Here we collect calculated electron affinity, band gap, surface energy and ionisation energy for 19 films with (100) faces that contain oxygen. The calculations used r2SCAN and were run in the unnamed code.

```
crystal,crystal structure,film,electron affinity (eV),band gap (eV),surface energy (J/m²),ionisation energy (eV)
Sr3SiO(100),Pnma,7.1 Å,1.671,0.3,0.604,2.00
Sr2ZnCu2S2O2(100),I4/mmm,4.0 Å,1.645,0.4,0.839,2.02
LaZnPO(100),P4/nmm,12.0 Å,2.532,1.4,0.974,3.95
Ca2PtO4(100),Pbam,14.3 Å,3.595,0.8,2.023,4.36
HfO2(100),P4_2/nmc,9.0 Å,1.578,3.7,1.717,5.29
Sr2TiSnO6(100),I4/m,5.6 Å,2.006,3.6,1.086,5.64
ZnAlNO(100),Pca2_1,13.7 Å,3.486,2.2,1.736,5.65
ZnO(100),P4_2/mnm,11.0 Å,4.336,1.4,0.767,5.74
KLaTi2O6(100),I-42m,8.2 Å,3.653,2.7,1.095,6.35
SrBiClO2(100),Cmcm,5.7 Å,3.514,2.9,0.826,6.37
Pb3O4(100),Pbam,6.8 Å,4.371,2.1,0.317,6.42
KNa2AsO4(100),I-42m,8.6 Å,2.676,3.9,0.628,6.55
Ga2O3(100),Pbcn,3.7 Å,4.426,2.4,1.431,6.84
BAsO4(100),I-4,6.9 Å,3.356,4.1,1.963,7.42
TiO2(100),C2/m,11.5 Å,4.611,3.2,0.882,7.82
ScHfTaO6(100),P4_2nm,7.2 Å,4.081,3.9,1.381,7.94
PbO2(100),Pbcn,10.1 Å,7.586,0.5,1.291,8.05
SiO2(100),P4_32_12,7.5 Å,1.758,6.5,0.632,8.26
SnSiO4(100),I-4,13.1 Å,5.162,3.2,0.820,8.32
```

Ca2PtO4(100) has the highest surface energy in the table (2.023 J/m²), and Pb3O4(100) the lowest (0.317 J/m²). Sorting the table by band gap does not bring the surface energy into any recognizable order.